The Young's modulus, mean nearest-neighbour distance and maximum zone-centre phonon frequency without LO shift of 9 crystals that contain boron were calculated with PET-OMat-S by means of UPET 0.3.1. The values are reported in the table below.

| crystal | structure | Young's modulus (GPa) | mean nearest-neighbour distance (Å) | max. phonon at Γ, no LO shift (cm⁻¹) |
|---|---|---|---|---|
| HfWB | P3m1 | 201.94 | 2.243 | 638.80 |
| Ga2MoB2 | Imm2 | 129.91 | 2.040 | 809.43 |
| NbGe2B | P3m1 | 85.58 | 2.304 | 453.93 |
| CrFeBAs | Pmn2_1 | 130.58 | 2.115 | 644.90 |
| AlB3P4 | Amm2 | 215.05 | 2.030 | 726.93 |
| Co3Ni5B4 | Amm2 | 276.73 | 2.087 | 540.32 |
| B2TeS2 | I4_1md | 133.27 | 2.006 | 747.02 |
| Al2BSbAs2 | P3m1 | 82.96 | 2.384 | 551.55 |
| In4B4Sb5As3 | Pmm2 | 49.66 | 2.391 | 499.31 |

The values of the Young's modulus extend from 49.66 GPa, obtained for In4B4Sb5As3, up to 276.73 GPa, obtained for Co3Ni5B4. The Young's modulus tends to be lower where the mean nearest-neighbour distance is larger.

The tendency does not hold for HfWB and Ga2MoB2. Here HfWB has the larger mean nearest-neighbour distance (2.243 Å, against 2.040 Å for Ga2MoB2), but its Young's modulus, 201.94 GPa, is higher than the 129.91 GPa found for Ga2MoB2. The 3 crystals that contain arsenic have a mean Young's modulus of 87.73 GPa, while the mean for the remaining crystals is 173.75 GPa.